Computed maximum atomic spin moment, surface energy, density of states near the Fermi level and work function for films with (100) faces that contain nickel

Below are the maximum atomic spin moment, surface energy, density of states near the Fermi level and work function of 13 films with (100) faces that contain nickel. All values were calculated with PBE in VASP.

| crystal | crystal structure | film | max. spin moment of an atom (μB) | surface energy (J/m²) | DOS within 0.2 eV of the Fermi level (states/eV per atom) | work function (eV) |
|---|---|---|---|---|---|---|
| Ni2Au(100) | C2/m | 6.5 Å | 0.721 | 0.9 | 1.48 | 5.1 |
| CoNi3Pt2(100) | C2/m | 6.4 Å | 2.004 | 1.4 | 1.47 | 5.1 |
| NiPd(100) | Pmmn | 9.4 Å | 0.885 | 1.7 | 1.77 | 4.6 |
| ErNiRuSi2(100) | I-4m2 | 4.0 Å | 2.501 | 1.7 | 1.50 | 4.2 |
| FeNi(100) | C2/m | 12.4 Å | 2.826 | 1.9 | 1.02 | 4.8 |
| CoNiPd(100) | I4mm | 3.9 Å | 1.986 | 1.9 | 1.36 | 4.5 |
| Ni4Pt3(100) | C2/m | 16.0 Å | 0.857 | 2.0 | 1.61 | 5.2 |
| Ni3Cu(100) | I4/mmm | 5.3 Å | 0.709 | 2.1 | 1.54 | 4.9 |
| Ni5Pt(100) | Cmmm | 3.6 Å | 0.800 | 2.1 | 1.63 | 5.1 |
| Fe3Co2Ni(100) | Cmmm | 7.8 Å | 2.962 | 2.2 | 0.95 | 4.7 |
| FeCoNi(100) | Imm2 | 4.9 Å | 2.947 | 2.3 | 1.24 | 4.3 |
| Fe4Ni(100) | C2/m | 5.8 Å | 2.843 | 2.7 | 1.26 | 4.0 |
| FeNiB2(100) | I-4m2 | 7.4 Å | 1.816 | 2.8 | 0.57 | 4.9 |

A larger maximum atomic spin moment tended to go with a lower density of states near the Fermi level. A counterexample was Fe4Ni(100) compared with FeNiB2(100). Its maximum atomic spin moment of 2.843 μB exceeded the 1.816 μB of FeNiB2(100), but its density of states near the Fermi level of 1.26 states/eV per atom was higher than the 0.57 states/eV per atom of FeNiB2(100). Another pair that did not follow the tendency was NiPd(100) and Ni2Au(100). NiPd(100) had the larger maximum atomic spin moment (0.885 μB versus 0.721 μB), but its density of states near the Fermi level was higher, at 1.77 states/eV per atom against 1.48 states/eV per atom.